**Calculated density, maximum zone-centre phonon frequency without LO shift, minimum optical phonon frequency and volume per atom for crystals of space group I4/mmm that contain aluminium**

This update covers 11 crystals of space group I4/mmm that contain aluminium, with the density, maximum zone-centre phonon frequency without LO shift, minimum optical phonon frequency and volume per atom of each calculated with PET-OMAD-S in UPET.

```
crystal  density (g/cm³)  max. phonon at Γ, no LO shift (cm⁻¹)  min. optical phonon at Γ (cm⁻¹)  volume per atom (Å³)
Al3Ru2              7.00                                 390.9                           143.13                 13.43
Al3Mo2              5.98                                 374.2                           135.09                 15.15
AlRe2              15.68                                 361.1                           196.58                 14.10
AlTc2               8.96                                 353.0                           260.96                 13.76
V2Al                5.15                                 342.7                           260.01                 13.86
NbAl3               4.61                                 336.9                           176.93                 15.66
ZrAl3               4.19                                 332.3                           126.37                 17.05
TiTaAl2             7.36                                 317.4                           154.45                 15.96
TaNbAl2             8.31                                 316.5                           199.48                 16.37
Al4Pt               6.53                                 310.2                            74.87                 15.41
Al4Ag3              6.30                                 297.4                            58.51                 16.25
```

The volume per atom ranges from 13.43 Å³ for Al3Ru2 up to 17.05 Å³ for ZrAl3. On the whole, the maximum zone-centre phonon frequency without LO shift goes down as the volume per atom goes up, although some crystals may not fit the trend. A case that breaks the pattern is ZrAl3 next to Al4Pt. Its volume per atom is larger, 17.05 Å³ compared with 15.41 Å³, and still its maximum zone-centre phonon frequency without LO shift is higher, 332.3 cm⁻¹ compared with 310.2 cm⁻¹.